Calculations with PBEsol in VASP 6.6.1 provided the refractive index and shear modulus of the 15 crystals that contain lithium in the table.

```
crystal               long-wavelength refractive index  shear modulus (GPa)
Na3LiF4 (Pm-3m)                                   1.39                 35.1
NaLi2F3 (Immm)                                    1.42                 37.3
CsLi3F4 (Pm-3m)                                   1.48                 17.6
Li2CdCl4 (spinel)                                 1.80                 10.5
LiC (Immm)                                        1.85                 29.7
Li4Br3Cl (Pm-3m)                                  1.86                 19.9
Li3AgBr4 (Pm-3m)                                  2.07                 15.5
LiAlS2 (P3m1)                                     2.13                 17.8
LiTaO3 (R3c)                                      2.28                 91.3
LiBePS4 (I-4)                                     2.29                 20.0
Li2TiO3 (Immm)                                    2.33                 97.4
Li2S3 (Cmc2_1)                                    2.43                 14.1
Li8PH2N (I-4)                                     2.47                  8.0
LiTa2AgO6 (R32)                                   2.50                 72.5
LiGaC (half-Heusler)                              2.95                125.6
```

- The highest refractive index in the table is found for LiGaC, with 2.95. The lowest refractive index is that of Na3LiF4, with 1.39.
- Within this table, the refractive index cannot be inferred from the shear modulus. The two show no clear trend.
- The shear modulus is almost equal for CsLi3F4 and LiAlS2, at 17.6 GPa and 17.8 GPa. The refractive index, in contrast, is 1.48 for CsLi3F4 and 2.13 for LiAlS2.

Whether each of these crystals can be made is not determined by these calculations, and some are known only on paper.